Nickel vacancies and their density of states near the Fermi level and defect formation energy

The density of states near the Fermi level and defect formation energy shown here for 11 nickel vacancies were not measured but calculated, with PBEsol as implemented in VASP.

| crystal | crystal structure | defect | DOS within 0.4 eV of the Fermi level (states/eV per atom) | defect formation energy (eV) |
|---|---|---|---|---|
| CoNi2Si6 | Immm | Ni vacancy, cell of 35 atoms | 0.22 | 2.6 |
| Be3Ni | I4/mmm | Ni vacancy, cell of 35 atoms | 0.26 | 1.4 |
| MnFeCoNi5 | P4/mmm | Ni vacancy (next to 2 Co, 2 Fe, 2 Mn and 6 Ni), cell of 31 atoms | 0.97 | 2.1 |
| Al7Ni | C2/m | Ni vacancy, cell of 31 atoms | 0.40 | 0.7 |
| NbNi3 | Pmmn | Ni vacancy (site 2 of 2), cell of 31 atoms | 0.69 | 2.0 |
| FeNi4Pd2Pt | Pmm2 | Ni vacancy (site 4 of 4), −0.5% biaxial strain in the (010) plane, cell of 31 atoms | 1.12 | 1.6 |
| MnCoNi6 | P4/mmm | Ni vacancy (next to 4 Mn and 8 Ni), cell of 31 atoms | 1.21 | 1.8 |
| Ti3CoNi4Si4 | Pm | Ni vacancy (site 4 of 4), cell of 23 atoms | 0.78 | 2.5 |
| NiTe | NiAs type | Ni vacancy, +0.5% biaxial strain in the (0001) plane, cell of 31 atoms | 0.61 | -0.3 |
| Co2NiS4 | spinel | Ni vacancy, cell of 27 atoms | 0.57 | 1.8 |
| CoNi3 | I4/mmm | Ni vacancy (site 2 of 2), cell of 31 atoms | 1.35 | 1.9 |

The values in the table gave no indication that the density of states near the Fermi level depended on the defect formation energy in a systematic way. Among the crystals in the table, 6 contain cobalt. Their mean defect formation energy was 2.1 eV, while that of the others was 1.1 eV. Among these crystals, the Ni vacancy in NiTe had the lowest defect formation energy (-0.3 eV) and the Ni vacancy in CoNi2Si6 the highest (2.6 eV).